Listed are 16 crystals that contain vanadium together with their formation energy, Young's modulus and longitudinal speed of sound. The numbers come from calculations with PET-OMat-S, run in UPET.

| crystal | structure | formation energy (eV/atom) | Young's modulus (GPa) | longitudinal speed of sound (km/s) |
|---|---|---|---|---|
| TaV2Ge6 | C222 | −0.1730 | 220.28 | 5.49 |
| Ti5VC6 | C2/m | −0.8143 | 428.53 | 9.85 |
| V2AlC | R3m | −0.5362 | 298.85 | 8.29 |
| V3MoC2 | P-3m1 | −0.4284 | 252.03 | 7.21 |
| TiV3Co4Si4 | Pm | −0.6495 | 260.67 | 7.32 |
| V4GeSn3 | P2/m | 0.2643 | 83.82 | 4.35 |
| VCo2 | CdI2 type | 0.0565 | 87.38 | 5.19 |
| TiVSi2 | Immm | −0.4212 | 108.61 | 6.58 |
| MgSc2V2Cd | Cmmm | 0.1111 | 91.35 | 4.79 |
| Hf4VN3 | P6_3/mmc | −1.2854 | 212.89 | 4.81 |
| V2Co3PtSi2 | Pm | −0.3040 | 138.32 | 5.20 |
| VPtSi | P-62m | −0.6180 | 214.11 | 5.22 |
| Ta2V2Si7Ge | Imm2 | −0.3322 | 257.99 | 6.53 |
| Y3V3Tl2C2 | P-4m2 | −0.0997 | 132.81 | 4.56 |
| Zr2Ti2VN5 | Imm2 | −1.5785 | 294.30 | 7.92 |
| V3CN2 | Immm | −0.8605 | 368.76 | 8.98 |

There is a general tendency for a higher Young's modulus to go with a lower formation energy. Do not expect it to hold for every pair. V2AlC runs against this trend. Its Young's modulus is higher than that of Hf4VN3 (298.85 GPa against 212.89 GPa), yet its formation energy is higher (−0.5362 eV/atom against −1.2854 eV/atom). Averaged over the 3 crystals that contain nitrogen, the formation energy is −1.2415 eV/atom, compared with −0.3034 eV/atom for the rest.